Calculated effective electron mass, effective hole mass and minimum direct gap for crystals of three elements

The effective electron mass, effective hole mass and minimum direct gap below were calculated for 10 crystals of three elements with GLLB-SC, using GPAW. All crystal structures had been relaxed with another method, PBE, before these runs.

| crystal | electron mass (mₑ) | hole mass (mₑ) | minimum direct gap (eV) |
|---|---|---|---|
| MgHfAs2 (I-42d) | 0.798 | 1.499 | 2.71 |
| Si3GeO8 (C2) | 0.713 | 2.931 | 8.07 |
| TiGeO4 (Pmmm) | 0.518 | 2.563 | 3.19 |
| Tl3BrF2 (P-6m2) | 0.504 | 0.529 | 3.94 |
| CuBiS2 (Pnma) | 0.447 | 1.429 | 1.55 |
| SnSiO4 (P-42_1m) | 0.327 | 1.942 | 3.94 |
| Hf2SnN4 (Imma) | 0.323 | 0.700 | 3.17 |
| Mg3Cd5Te8 (Amm2) | 0.140 | 0.318 | 2.16 |
| AlIn2P3 (I-4m2) | 0.137 | 0.254 | 2.21 |
| Zn5Te3Se2 (Cm) | 0.097 | 0.221 | 1.53 |

The largest minimum direct gap belongs to Si3GeO8 at 8.07 eV, the smallest minimum direct gap to Zn5Te3Se2 at 1.53 eV. Crystals with a larger minimum direct gap mostly have a larger effective hole mass as well. Compare Tl3BrF2 and MgHfAs2: the minimum direct gap of Tl3BrF2 is larger (3.94 eV against 2.71 eV), but its effective hole mass is smaller (0.529 mₑ against 1.499 mₑ). AlIn2P3 also deviates. Its minimum direct gap of 2.21 eV is larger than the 1.55 eV of CuBiS2, but its effective hole mass of 0.254 mₑ is smaller than the 1.429 mₑ of CuBiS2. CuBiS2 (1.55 eV) and Zn5Te3Se2 (1.53 eV) hardly differ in minimum direct gap, but their effective hole mass is 1.429 mₑ and 0.221 mₑ.